The table below lists the density, formation energy and volume per atom of 9 crystals that contain bismuth, calculated with PBE in Quantum ESPRESSO. The mean atomic mass is not a result of the calculations. It follows directly from the chemical formula.

```
crystal            density (g/cm³)  formation energy (eV/atom)  volume per atom (Å³)  mean atomic mass (u)
HgPbBiAs (R3m)                7.80                      0.1840                 36.82                172.92
Cd2BiPTe6 (P31m)              6.45                     -0.0432                 31.68                123.04
AlBiAsP (P3m1)                5.01                     -0.1213                 28.35                 85.46
NaBiSe2 (Imma)                6.01                     -0.6730                 26.93                 97.48
In2Au2Bi (P3m1)              10.73                     -0.1181                 25.78                166.51
LiBiSe2 (P4mm)                6.04                     -0.6574                 25.71                 93.47
K4BiSbO5 (Amm2)               3.79                     -1.3168                 22.60                 51.56
LiBeBi (P6_3/mmc)             5.90                      0.0224                 21.12                 74.98
LaSc2BiO6 (P3m1)              6.32                     -2.7429                 14.01                 53.38
```

Of the crystals in the table, HgPbBiAs has the largest volume per atom (36.82 Å³) and LaSc2BiO6 the smallest volume per atom (14.01 Å³). The volume per atom and the mean atomic mass broadly move together. A crystal with a larger volume per atom will usually have a higher mean atomic mass, though not always.

The trend does not hold everywhere. Compare AlBiAsP and In2Au2Bi, with a volume per atom of 28.35 Å³ and 25.78 Å³ respectively. Although AlBiAsP has the larger volume per atom, its mean atomic mass of 85.46 u is lower than the 166.51 u found for In2Au2Bi. A similar volume per atom does not imply a similar mean atomic mass. For In2Au2Bi and LiBiSe2 the volumes per atom are 25.78 Å³ and 25.71 Å³, whereas the mean atomic masses are 166.51 u and 93.47 u.